**Formation energy and density of states near the Fermi level of crystals of four elements**

The formation energy and density of states near the Fermi level shown for the following 12 crystals of four elements were obtained by calculation, with optB88-vdW as the method and CP2K as the code.

| crystal | structure | formation energy (eV/atom) | DOS within 0.2 eV of the Fermi level (states/eV per atom) |
|---|---|---|---|
| HfWTe3S | P3m1 | -0.64 | 0.250 |
| Hf2NbMoC4 | R3m | -0.76 | 0.325 |
| HfTiNbN3 | P3m1 | -1.80 | 0.410 |
| GaTlTeS | Fmmm | -0.17 | 0.241 |
| TiNbSi2Ge2 | C2 | -0.28 | 0.347 |
| Zr2TaNbN4 | Pmm2 | -1.67 | 0.335 |
| ZrNb3Al2C2 | P3m1 | -0.63 | 0.409 |
| ZrTa3Al2C2 | P3m1 | -0.65 | 0.356 |
| YHfCu2Si4 | P4mm | -0.38 | 0.443 |
| ZrTaSi2Ge2 | C2 | -0.30 | 0.299 |
| Ti2NbCN2 | Imm2 | -1.47 | 0.388 |
| Ti3TaSi3Ge | Pm | -0.34 | 0.608 |

Among these crystals, GaTlTeS has the highest formation energy (-0.17 eV/atom) and HfTiNbN3 the lowest (-1.80 eV/atom). No clear trend links the formation energy to the density of states near the Fermi level in the data shown.